Calculated distance to the site's neighbours and change in volume per atom of boron-doped crystals that contain carbon

The table below lists the distance to the site's neighbours and change in volume per atom of 10 boron-doped crystals that contain carbon, all calculated with r2SCAN+rVV10 in the unnamed code.

| crystal | crystal structure | defect | mean distance to neighbours (Å) | change in volume (%) |
|---|---|---|---|---|
| Ta4NbC4 | I4/m | B-doped, cell of 36 atoms | 2.2294 | 0.6 |
| ZrHfC2 | R-3m | B-doped, cell of 64 atoms | 2.3691 | 0.3 |
| NbMo3C2N2 | P3m1 | B-doped, cell of 32 atoms | 2.2165 | 0.6 |
| Si7C | C2/m | B-doped, cell of 32 atoms | 2.0779 | 0.7 |
| Nb2Si3C5 | P3m1 | B-doped, cell of 40 atoms | 2.0823 | 0.6 |
| Si2GeSnC2 | P3m1 | B-doped, cell of 36 atoms | 2.0848 | 0.7 |
| Y2CN2O2 | P6_3/mmc | B-doped, cell of 42 atoms | 1.3292 | 0.3 |
| GeSn6C5 | P3m1 | B-doped, cell of 36 atoms | 2.2218 | 0.4 |
| C | Fmmm | B-doped, cell of 48 atoms | 1.4814 | 1.2 |
| CuCSN | R3m | B-doped, cell of 52 atoms | 1.2612 | −0.3 |

In this table there is no clear relation between the distance to the site's neighbours and the change in volume per atom. At one end of the range of distances to the site's neighbours stands B-doped ZrHfC2, with 2.3691 Å. At the other end is B-doped CuCSN, with 1.2612 Å. If we group together the 3 crystals that contain nitrogen, their distances to the site's neighbours average 1.6023 Å. The other crystals average 2.0781 Å.